Calculated volume per atom and density of crystals that contain silicon

Below are 8 crystals that contain silicon with their volume per atom and density, as calculated in VASP with r2SCAN. The mean atomic mass is not a calculated result. It follows directly from the formula.

| crystal | structure | volume per atom (Å³) | density (g/cm³) | mean atomic mass (u) |
|---|---|---|---|---|
| Si5Ge3Sn4 | Cm | 26.9 | 4.286 | 69.4 |
| Si6GeSn | Amm2 | 22.0 | 3.388 | 45.0 |
| SiGe | Pmna | 21.4 | 3.915 | 50.4 |
| YScV2Si4S4 | I4mm | 16.1 | 4.098 | 39.7 |
| ZrNbV2Si4 | Pmm2 | 15.1 | 5.462 | 49.8 |
| Ti4Si3Ge | P2/m | 14.9 | 4.862 | 43.5 |
| AlCo2Si2 | P-3m1 | 12.0 | 5.552 | 40.2 |
| VCr5Si2 | P-4m2 | 11.4 | 6.672 | 45.9 |

There is a rough trend that the volume per atom is smaller where the density is higher. Si5Ge3Sn4 and SiGe do not follow this. The density of Si5Ge3Sn4 is higher (4.286 g/cm³ versus 3.915 g/cm³), but its volume per atom of 26.9 Å³ is larger than the 21.4 Å³ of SiGe. The mean atomic mass explains this one. It is 69.4 u for Si5Ge3Sn4 and 50.4 u for SiGe, and that difference outweighs the larger volume per atom of Si5Ge3Sn4, so Si5Ge3Sn4 ends up denser. In terms of density, Si6GeSn sits at the low end with 3.388 g/cm³ and VCr5Si2 at the high end with 6.672 g/cm³.